We calculated densities of states near the Fermi level for 11 crystals of three elements with r2SCAN, using GPAW, and put the results in the table below. The geometries come from an earlier relaxation with PBE. The mean atomic mass follows directly from the chemical formula, so no calculation was needed for it.

```
crystal            DOS within 0.2 eV of the Fermi level (states/eV per atom)  mean atomic mass (u)
W2MoSi6 (Fmmm)                                                          0.07                 70.24
BePbAs2 (R3m)                                                           0.09                 91.51
Bi2TeC (Cm)                                                             0.13                139.39
ZrTiC2 (Pmmn)                                                           0.13                 40.78
Ga4Ni3Pt (R3)                                                           0.31                 81.26
MgSiP2 (R-3m)                                                           0.32                 28.58
InNiCu (P6_3/mmc)                                                       0.46                 79.02
TiTaSi2 (Cmmm)                                                          0.49                 71.25
NiPdGe (P3m1)                                                           0.49                 79.25
NiPtSi (P6_3/mmc)                                                       0.51                 93.95
CoNiAs2 (Pnnm)                                                          0.65                 66.87
```

There's no obvious trend connecting mean atomic mass with density of states near the Fermi level in these data.